### Crystals that contain niobium: mean nearest-neighbour distance, formation energy and density

Listed: 9 crystals that contain niobium, with their mean nearest-neighbour distance, formation energy and density from PBEsol calculations in GPAW. The mean atomic mass follows directly from the formula and was not calculated.

```
crystal,structure,mean nearest-neighbour distance (Å),mean atomic mass (u),formation energy (eV/atom),density (g/cm³)
ZrNbPt2,Amm2,2.728,144,-0.76,13.89
NbRu,WC type,2.731,97,0.04,10.51
NbWMoC3,P-6m2,2.188,68,-0.23,10.73
Ti3NbSi8,C222,2.530,38,-0.67,4.57
LaNbSi2O8,I-4m2,1.751,35,-2.82,4.86
TaNbW5Mo,R3m,2.723,161,-0.07,16.68
TaNbP2,Cm,2.521,84,-1.06,8.96
NbPF,Cmmm,2.264,48,-1.17,5.00
Nb3Ag2TeS6,Amm2,2.465,68,-0.93,5.98
```

The mean nearest-neighbour distance tends to be larger where the formation energy is higher. This does not hold for NbWMoC3 and TaNbP2. The formation energy of NbWMoC3, −0.23 eV/atom, exceeds the −1.06 eV/atom of TaNbP2, but the mean nearest-neighbour distance of NbWMoC3 is smaller: 2.188 Å against 2.521 Å. Formation energy: maximum 0.04 eV/atom (NbRu), minimum −2.82 eV/atom (LaNbSi2O8).